Films that contain aluminium and their density of states near the Fermi level and work function

This table covers 7 films that contain aluminium. It gives their density of states near the Fermi level and work function, calculated with PBE+D3. The program was CP2K 2026.2. Structures: relaxed first with PBE, a separate method.

| crystal | crystal structure | film | DOS within 0.2 eV of the Fermi level (states/eV per atom) | work function (eV) |
|---|---|---|---|---|
| MgAlAg2(110) | Heusler | 4.6 Å | 0.29 | 4.1 |
| Lu2Al2InAs(010) | Amm2 | 4.2 Å | 0.63 | 3.7 |
| CaAlSi(11-20) | P-6m2 | 8.4 Å | 0.51 | 4.3 |
| LiAl3(311) | Cu3Au type | 12.1 Å | 0.36 | 4.1 |
| Al2Si(10-10) | CdI2 type | 12.3 Å | 0.46 | 4.4 |
| AlAg(100) | P2/m | 3.7 Å | 0.30 | 4.0 |
| Al4Cu(001) | C2/m | 11.9 Å | 0.40 | 4.5 |

In this table the work function and the density of states near the Fermi level show no clear relation. Al4Cu(001) has the largest work function in the table, 4.5 eV. Lu2Al2InAs(010) has the smallest work function, 3.7 eV.